**Computed effective hole mass and refractive index for a set of crystals that contain chlorine**

Calculations with PBEsol in Quantum ESPRESSO 7.5 supply the effective hole mass and refractive index of the 14 crystals that contain chlorine gathered in the following table.

| crystal | hole mass (mₑ) | long-wavelength refractive index |
|---|---|---|
| YClO (P4/nmm) | 0.933 | 2.103 |
| K2TeCl6 (Fm-3m) | 1.722 | 1.870 |
| Cs2TeCl6 (Fm-3m) | 2.071 | 1.846 |
| CsRbPtCl6 (F-43m) | 2.913 | 1.813 |
| Ba2BrClF2 (P4mm) | 1.235 | 1.788 |
| Cs2LiAgCl4 (P4mm) | 1.610 | 1.743 |
| Na4H3Cl (Pm-3m) | 1.299 | 1.741 |
| SrClF (P4/nmm) | 1.430 | 1.730 |
| Ba2Cl3F (Pn-3m) | 1.292 | 1.697 |
| CaCl2 (Pnnm) | 3.161 | 1.689 |
| Na2BrCl (P4/mmm) | 1.079 | 1.657 |
| Na4BrCl3 (Pm-3m) | 1.158 | 1.630 |
| CsKCl2 (Cmcm) | 2.248 | 1.591 |
| RbCl (rock salt) | 1.638 | 1.546 |

The refractive index ranges from 1.546 for RbCl to 2.103 for YClO. Judging from this table, the effective hole mass says little about the refractive index.